**Crystals of space group C2/m: volume per atom, effective electron mass and formation energy**

For 7 crystals of space group C2/m, the volume per atom, effective electron mass and formation energy given here were calculated with PBE, using VASP 6.6.1.

```
crystal       volume per atom (Å³)  electron mass (mₑ)  formation energy (eV/atom)
Ca2ZrTiO6                     12.4                0.86                      −3.218
HfZnO3                        12.8                0.41                      −2.651
Zn2Al2GaInO8                  10.9                0.26                      −2.093
TaSbO5                        14.1                0.43                      −2.045
Mg2In2O5                      12.3                0.25                      −2.000
NaLi3C2O6                     11.5                0.77                      −1.787
Y2ScInN4                      13.5                0.38                      −1.232
```

No clear connection between the volume per atom and the effective electron mass can be seen among these crystals. TaSbO5 shows the largest volume per atom in the table (14.1 Å³), while the smallest belongs to Zn2Al2GaInO8 (10.9 Å³).

PBE usually gives volumes slightly larger than measured ones, and so densities that are slightly too low.